**Calculated band gaps of crystals that contain gallium**

Calculations with r2SCAN in the unnamed code gave the band gaps of 10 crystals that contain gallium, which are listed in the table. Mean atomic masses were taken from the chemical formulas, not from the calculations.

```
crystal	structure	mean atomic mass (u)	band gap (eV)
AlGa2N3	I4/mmm	34.7	1.9
Al2GaP3	P3m1	36.1	1.9
GaSe	P-6m2	74.3	1.6
Ga3AlN4	Cmc2_1	36.5	2.9
Ga3AlAs4	P-43m	67.0	1.3
GaP	Cmcm	50.3	0.0
LiGaO2	R-3m	27.2	4.9
GaB2As3	I-4m2	52.7	0.8
Ga4AsP3	I-42m	55.8	1.7
Na2GaCd	P6_3/mmc	57.0	0.0
```

Where the band gap was larger, the mean atomic mass was usually lower. GaSe (band gap 1.6 eV, mean atomic mass 74.3 u) and GaP (band gap 0.0 eV, mean atomic mass 50.3 u) did not fit: the crystal with the larger band gap had the higher mean atomic mass.